# Calculated change in volume per atom, distance to the site's neighbours and substitution energy for zirconium-doped crystals

Using UPET 0.3.1, the change in volume per atom, distance to the site's neighbours and substitution energy of the 14 zirconium-doped crystals collected in this table were computed with PET-OMat-S.

| crystal | crystal structure | defect | change in volume (%) | mean distance to neighbours (Å) | substitution energy (eV) |
|---|---|---|---|---|---|
| HfNbC2 | Pmmm | Zr-doped, +0.8% biaxial strain in the (100) plane, cell of 32 atoms | 0.14 | 2.3054 | 0.2 |
| TaP | WC type | Zr-doped, −1.2% biaxial strain in the (0001) plane, cell of 36 atoms | 0.50 | 2.5800 | −0.5 |
| YSc2N3 | P-3m1 | Zr-doped, cell of 24 atoms | 0.11 | 2.2719 | −0.4 |
| Hf7TiC4N4 | Pmm2 | Zr-doped, cell of 32 atoms | 0.25 | 2.2978 | 0.1 |
| HfSiS | P4/nmm | Zr-doped, −1% biaxial strain in the (001) plane, cell of 24 atoms | 0.24 | 2.7317 | −0.2 |
| Au5Sn | R32 | Zr-doped, cell of 24 atoms | −0.34 | 2.9354 | −1.6 |
| ScNbO4 | Pmc2_1 | Zr-doped, cell of 24 atoms | 1.30 | 2.1758 | −0.7 |
| ScAl2 | cubic Laves | Zr-doped, cell of 24 atoms | −0.44 | 3.1696 | −0.1 |
| BaHfAl4 | F-43m | Zr-doped, cell of 24 atoms | 0.27 | 3.3485 | −0.5 |
| ThCr2Si2 | I4/mmm | Zr-doped, cell of 25 atoms | −2.67 | 3.1720 | 0.5 |
| LaYAl4 | F-43m | Zr-doped, cell of 24 atoms | −3.07 | 3.2752 | 0.2 |
| TiAu | P4/nmm | Zr-doped, cell of 32 atoms | 1.15 | 3.0464 | 0.0 |
| MgTa2O6 | P4_2/mnm | Zr-doped, cell of 36 atoms | 1.30 | 2.0958 | 0.6 |
| Ta3Au | Pm-3n | Zr-doped, cell of 32 atoms | 0.62 | 3.0737 | −0.2 |

For these entries, knowing the change in volume per atom does not allow the substitution energy to be judged in any clear way. Of all entries, Zr-doped Au5Sn has the lowest substitution energy at −1.6 eV, whereas Zr-doped MgTa2O6 reaches 0.6 eV, the highest substitution energy listed. Splitting the table into the 3 crystals that contain gold and the rest gives mean values of substitution energy of −0.6 eV and −0.1 eV, respectively.